Calculations with WC in FLEUR MaX-R8.1 provided the densities of states near the Fermi level of the 12 crystals that contain zirconium listed here. Before these calculations, all structures had been relaxed with r2SCAN. The mean atomic mass is not a calculated result but follows directly from the formula.

```
crystal             mean atomic mass (u)  DOS within 0.2 eV of the Fermi level (states/eV per atom)
Zr3CN (R-3)                         59.9                                                      0.737
ZrMoN2 (P4/nmm)                     53.8                                                      0.665
Zr2NbN3 (P-6)                       52.9                                                      0.639
Zr2HfTiN2 (Pm)                      72.8                                                      0.487
ZrNiRuSi2 (I-4m2)                   61.4                                                      0.485
ZrTiTa2Si4 (Pm)                     76.7                                                      0.485
ZrNbPb2O6 (Fm-3m)                   69.5                                                      0.395
ZrRuPb2O6 (P4/mmm)                  70.3                                                      0.357
Zr4HfN5 (R-3m)                      61.3                                                      0.325
ZrHf3C2N2 (I4/mmm)                  84.8                                                      0.229
ZrSnSe4 (Cmmm)                      87.6                                                      0.201
ZrHfC2 (P4/mmm)                     73.4                                                      0.145
```

In this set, ZrHfC2 has the lowest density of states near the Fermi level, 0.145 states/eV per atom, and Zr3CN the highest, 0.737 states/eV per atom. The mean atomic mass and the density of states near the Fermi level tend to run in opposite directions: a higher mean atomic mass usually comes with a lower density of states near the Fermi level.

Zr2HfTiN2 and Zr4HfN5 run against this tendency. The mean atomic mass is 72.8 u for Zr2HfTiN2 and 61.3 u for Zr4HfN5, but the density of states near the Fermi level of Zr2HfTiN2, 0.487 states/eV per atom, is higher than that of Zr4HfN5, 0.325 states/eV per atom. The same holds for ZrTiTa2Si4 relative to ZrRuPb2O6: the mean atomic mass is higher for ZrTiTa2Si4 (76.7 u vs. 70.3 u), whereas the density of states near the Fermi level is higher (0.485 states/eV per atom vs. 0.357 states/eV per atom).

Calculations of this kind cannot tell whether each of these crystals can be prepared, and some of them exist only on paper.